Here we have 7 crystals that contain oxygen, and for each one the table lists the maximum atomic spin moment and band gap, which we calculated with HSEsol in VASP. Just so it's clear, the relaxation of the structures was done earlier, with PBE.

| crystal | max. spin moment of an atom (μB) | band gap (eV) |
|---|---|---|
| Cr2CuO4 (spinel) | 2.86 | 0.0 |
| Ta3VO8 (P2/m) | 2.23 | 0.0 |
| MnCO3 (R-3c) | 4.61 | 5.4 |
| LaIrPb2O6 (R-3) | 1.13 | 0.0 |
| SrZrFe2O6 (R32) | 4.10 | 3.6 |
| NdAlO3 (R-3c) | 2.84 | 5.0 |
| MnZnSb2O7 (C2) | 4.57 | 1.6 |

There's a tendency here. Where the band gap is larger, the maximum atomic spin moment is usually larger as well. Against the trend, NdAlO3 has a larger band gap than MnZnSb2O7, 5.0 eV against 1.6 eV, and a maximum atomic spin moment that is smaller, 2.84 μB against 4.57 μB. It is worth keeping in mind that some of these crystals exist only on paper. The calculations say nothing about whether each one can actually be made.